PET-OMat-S calculations in UPET 0.3.1 gave the mean nearest-neighbour distance and surface energy listed here for 6 films that contain manganese.

| crystal | crystal structure | film | mean nearest-neighbour distance (Å) | surface energy (J/m²) |
|---|---|---|---|---|
| Mn3Ir(10-10) | P6_3/mmc | 13.3 Å | 2.439 | 2.7 |
| MnNi3(111) | Cu3Au type | 8.2 Å | 2.487 | 2.1 |
| MnZn2Au(110) | P4/mmm | 3.9 Å | 2.685 | 1.0 |
| TiMnRhGe(110) | F-43m | 8.4 Å | 2.547 | 1.8 |
| MnCoPb(11-20) | P6_3/mmc | 9.0 Å | 2.554 | 0.3 |
| Li2MnCoAs2(001) | P-4m2 | 12.4 Å | 2.495 | 0.3 |

Crystals with a higher surface energy mostly have a smaller mean nearest-neighbour distance. Not all crystals follow this. MnZn2Au(110) has a higher surface energy than Li2MnCoAs2(001) (1.0 J/m² against 0.3 J/m²) but a larger mean nearest-neighbour distance (2.685 Å against 2.495 Å).